The table below covers 10 crystals that contain tin. Its columns give the minimum direct gap and effective electron mass. None of these values was measured. They come from GLLB-SC calculations in GPAW. The geometry of each crystal was relaxed earlier, using PBEsol. Unlike the other columns, the mean atomic mass depends only on the formula.

| crystal | structure | minimum direct gap (eV) | mean atomic mass (u) | electron mass (mₑ) |
|---|---|---|---|---|
| ZnSnO3 | R-3 | 3.410 | 46 | 0.248 |
| Ge5SnN8 | I-4 | 2.687 | 42 | 0.203 |
| GeSnO4 | Pmn2_1 | 2.920 | 43 | 0.250 |
| Sn3N4 | P6_3/m | 1.234 | 59 | 0.126 |
| SnPb2TeSe2 | I4mm | 0.450 | 136 | 0.308 |
| HfSn3Se2S6 | Cm | 1.185 | 74 | 0.397 |
| Tl2SnSe3 | P-1 | 1.488 | 127 | 0.326 |
| Sr2HfSnO6 | P4/mmm | 5.479 | 57 | 0.371 |
| SnO2 | C2/c | 3.401 | 50 | 0.352 |
| Sn2SeS3 | Ima2 | 1.625 | 69 | 0.391 |

The largest minimum direct gap belongs to Sr2HfSnO6 (5.479 eV). The smallest minimum direct gap belongs to SnPb2TeSe2 (0.450 eV). The minimum direct gap and the mean atomic mass mostly move in opposite directions here. Where the minimum direct gap is larger, the mean atomic mass is usually lower. Take Sr2HfSnO6 and Ge5SnN8. The minimum direct gap of Sr2HfSnO6 is larger, 5.479 eV against 2.687 eV. But its mean atomic mass is higher, 57 u against 42 u.